### Maximum zone-centre phonon frequency without LO shift, volume per atom and minimum optical phonon frequency for a set of crystals of space group P-6m2

For this part of the work we calculated the maximum zone-centre phonon frequency without LO shift, volume per atom and minimum optical phonon frequency of 11 crystals of space group P-6m2, using PBEsol as implemented in VASP, and the results are collected in the table below.

| crystal | max. phonon at Γ, no LO shift (cm⁻¹) | volume per atom (Å³) | min. optical phonon at Γ (cm⁻¹) |
|---|---|---|---|
| KSrGeO3F | 832.8 | 18.96 | -151.23 |
| InSbS2 | 281.6 | 25.30 | -38.87 |
| In2Ni3Ag | 264.9 | 16.32 | 53.28 |
| Mg4Se3S | 286.6 | 23.54 | 67.17 |
| BaYSiH | 792.0 | 24.22 | 82.47 |
| SrAlGa | 297.1 | 26.02 | 92.37 |
| Al3Pt | 345.2 | 15.63 | 104.81 |
| KCaCO3F | 1462.2 | 14.17 | 109.69 |
| CaScSiH | 1114.4 | 18.57 | 114.94 |
| RhRu3 | 272.6 | 13.37 | 129.20 |
| TiMoC2 | 709.3 | 11.69 | 287.19 |

There is a general tendency for the volume per atom to be smaller where the minimum optical phonon frequency is higher, even if not every crystal follows it. This tendency does not hold everywhere. SrAlGa has a higher minimum optical phonon frequency than KSrGeO3F (92.37 cm⁻¹ against -151.23 cm⁻¹), yet its volume per atom of 26.02 Å³ is larger than the 18.96 Å³ of KSrGeO3F. Among these crystals, SrAlGa has the largest volume per atom, at 26.02 Å³, while TiMoC2 has the smallest, at 11.69 Å³. For the phonon frequencies collected here, a negative number marks an imaginary frequency. When one appears, the structure in this form is not a stable one. Whether each of these crystals can be prepared is not something the calculations can answer, and a number of them exist only on paper.